**Crystals that contain silicon: extinction coefficient at 589 nm, reflectance at 589 nm and effective electron mass**

For 7 crystals that contain silicon, the table gives the extinction coefficient at 589 nm, reflectance at 589 nm and effective electron mass. These are calculated values, obtained with r2SCAN in VASP.

```json
[
  {"crystal": "CuSiBiS (R3m)", "extinction coefficient at 589 nm": 1.175, "reflectance at 589 nm (%)": 38.8, "electron mass (mₑ)": 0.201},
  {"crystal": "CuSiAsS (R3m)", "extinction coefficient at 589 nm": 0.498, "reflectance at 589 nm (%)": 31.8, "electron mass (mₑ)": 0.254},
  {"crystal": "MgCuAgSiSe4 (I-4)", "extinction coefficient at 589 nm": 0.228, "reflectance at 589 nm (%)": 25.1, "electron mass (mₑ)": 0.160},
  {"crystal": "SiPb6O8 (F-43m)", "extinction coefficient at 589 nm": 0.000, "reflectance at 589 nm (%)": 16.4, "electron mass (mₑ)": 0.458},
  {"crystal": "Sr2SiGeO6 (Pmma)", "extinction coefficient at 589 nm": 0.001, "reflectance at 589 nm (%)": 11.6, "electron mass (mₑ)": 0.274},
  {"crystal": "Sr2SiGeO6 (P4/mmm)", "extinction coefficient at 589 nm": 0.000, "reflectance at 589 nm (%)": 11.4, "electron mass (mₑ)": 0.262},
  {"crystal": "ZnSiO3 (R3c)", "extinction coefficient at 589 nm": 0.000, "reflectance at 589 nm (%)": 9.6, "electron mass (mₑ)": 0.340}
]
```

If we compare two crystals, the one with the larger effective electron mass will in most cases have the lower extinction coefficient at 589 nm. CuSiBiS and MgCuAgSiSe4 go against the tendency. Although the effective electron mass of CuSiBiS is larger (0.201 mₑ versus 0.160 mₑ), its extinction coefficient at 589 nm is higher than that of MgCuAgSiSe4 (1.175 versus 0.228). The mean effective electron mass is 0.334 mₑ for the 4 crystals that contain oxygen and 0.205 mₑ for all the others.